Calculated Poisson's ratio, maximum zone-centre phonon frequency without LO shift, elastic constant C33 and effective electron mass of crystals that contain tellurium

Calculated values of the Poisson's ratio, maximum zone-centre phonon frequency without LO shift, elastic constant C33 and effective electron mass follow for 10 crystals that contain tellurium. The method is LDA, and the program is CP2K 2026.2.

<table>
<tr><th>crystal</th><th>Poisson's ratio</th><th>max. phonon at Γ, no LO shift (cm⁻¹)</th><th>C33 (GPa)</th><th>electron mass (mₑ)</th></tr>
<tr><td>Zn4TeSe3 (P3m1)</td><td>0.31</td><td>246.3</td><td>128.10</td><td>0.1</td></tr>
<tr><td>B2Te5 (I4/m)</td><td>0.16</td><td>633.6</td><td>123.75</td><td>0.3</td></tr>
<tr><td>Zn2TeSe (P3m1)</td><td>0.30</td><td>223.6</td><td>121.06</td><td>0.1</td></tr>
<tr><td>ZnCdTe2 (R3m)</td><td>0.32</td><td>184.0</td><td>88.62</td><td>0.1</td></tr>
<tr><td>ScAsTe2Se (R3m)</td><td>0.23</td><td>258.6</td><td>75.38</td><td>0.6</td></tr>
<tr><td>KScTe2 (R-3m)</td><td>0.24</td><td>245.9</td><td>59.92</td><td>0.5</td></tr>
<tr><td>ScSb3Te2Se4 (R3m)</td><td>0.25</td><td>249.5</td><td>51.89</td><td>0.3</td></tr>
<tr><td>Cs2HgSnTe4 (I-42m)</td><td>0.30</td><td>184.0</td><td>48.79</td><td>0.3</td></tr>
<tr><td>Sc2Te2Se (R3m)</td><td>0.26</td><td>267.3</td><td>47.88</td><td>0.4</td></tr>
<tr><td>As2Te2S (R-3m)</td><td>0.24</td><td>235.7</td><td>42.95</td><td>0.1</td></tr>
</table>

In most cases, a crystal whose maximum zone-centre phonon frequency without LO shift is higher has a lower Poisson's ratio. Compare Sc2Te2Se with KScTe2: the maximum zone-centre phonon frequency without LO shift is 267.3 cm⁻¹ and 245.9 cm⁻¹, so Sc2Te2Se has the higher maximum zone-centre phonon frequency without LO shift. The Poisson's ratio of Sc2Te2Se (0.26) is nevertheless higher than that of KScTe2 (0.24).

The same deviation also occurs for Zn4TeSe3 and As2Te2S. With 246.3 cm⁻¹, Zn4TeSe3 has the higher maximum zone-centre phonon frequency without LO shift of the two (As2Te2S: 235.7 cm⁻¹), yet its Poisson's ratio of 0.31 is higher than the 0.24 of As2Te2S. For Zn4TeSe3, the maximum zone-centre phonon frequency without LO shift is 246.3 cm⁻¹ and the Poisson's ratio is 0.31. For KScTe2, these are 245.9 cm⁻¹ and 0.24. The maximum zone-centre phonon frequency without LO shift is nearly the same, the Poisson's ratio clearly is not. The Poisson's ratio ranges from 0.16 for B2Te5 to 0.32 for ZnCdTe2.